Computed elastic constant C11, shear modulus and minimum direct gap of crystals of space group P4/mmm

Here you will find calculated values of the elastic constant C11, shear modulus and minimum direct gap for 12 crystals of space group P4/mmm. The calculations were done with PBEsol in the unnamed code.

\begin{tabular}{lrrr}
\hline
crystal & C11 (GPa) & shear modulus (GPa) & minimum direct gap (eV) \\
\hline
Ba2ScNbO6 & 316.58 & 97 & 0.696 \\
Sc2GaN3 & 426.40 & 149 & 0.153 \\
Ba2NbAlO6 & 323.92 & 110 & 0.795 \\
BaSn2PbO6 & 285.41 & 90 & 1.876 \\
SrCaTe2 & 67.34 & 23 & 1.467 \\
Sc2InN3 & 401.02 & 133 & 0.281 \\
Mg2ZnCdO4 & 248.44 & 79 & 2.272 \\
Hf2SnPbO6 & 347.56 & 86 & 1.980 \\
Sr3MgO4 & 175.85 & 61 & 2.969 \\
LaSc2S4I & 88.95 & 15 & 0.688 \\
Ca3ZnO4 & 216.94 & 77 & 2.673 \\
InAlN2 & 421.73 & 137 & 2.415 \\
\hline
\end{tabular}

In most cases, a crystal whose elastic constant C11 is higher also has a shear modulus that is higher, although there are exceptions. Not every pair follows the trend. Hf2SnPbO6, whose elastic constant C11 is higher than that of Ba2ScNbO6 (347.56 GPa versus 316.58 GPa), has a shear modulus of 86 GPa, which is lower than the 97 GPa found for Ba2ScNbO6. Sc2GaN3 has the highest elastic constant C11 in this set, 426.40 GPa, while SrCaTe2 has the lowest, 67.34 GPa.

The calculations say nothing about whether all of these crystals can be made, and a few of them exist only on paper.